Table of mean nearest-neighbour distance, band gap and density for crystals of two elements

For 6 crystals of two elements the mean nearest-neighbour distance, band gap and density were computed with HSE06+D3(BJ), using VASP, and the results are listed below. The mean atomic mass in the table is not a calculated result. It follows directly from the formula.

| crystal | structure | mean nearest-neighbour distance (Å) | mean atomic mass (u) | band gap (eV) | density (g/cm³) |
|---|---|---|---|---|---|
| InSe | R3m | 2.622 | 96.9 | 1.15 | 5.73 |
| SnS2 | P6_3mc | 2.544 | 60.9 | 2.03 | 4.66 |
| InS | R3m | 2.500 | 73.4 | 1.70 | 4.83 |
| HgS | P3_221 | 2.386 | 116.3 | 2.09 | 8.42 |
| ZnS | P6_222 | 2.353 | 48.7 | 2.91 | 4.69 |
| SiS2 | Ibam | 2.120 | 30.7 | 3.77 | 2.21 |

On the whole, the mean nearest-neighbour distance goes down as the band gap goes up: where the band gap is larger, the mean nearest-neighbour distance is usually smaller. SnS2 and InS are a case where the trend breaks. Although SnS2 has the larger band gap, at 2.03 eV versus 1.70 eV, its mean nearest-neighbour distance is larger, at 2.544 Å versus 2.500 Å. InSe has the largest mean nearest-neighbour distance, at 2.622 Å, while SiS2 has the smallest, at 2.120 Å.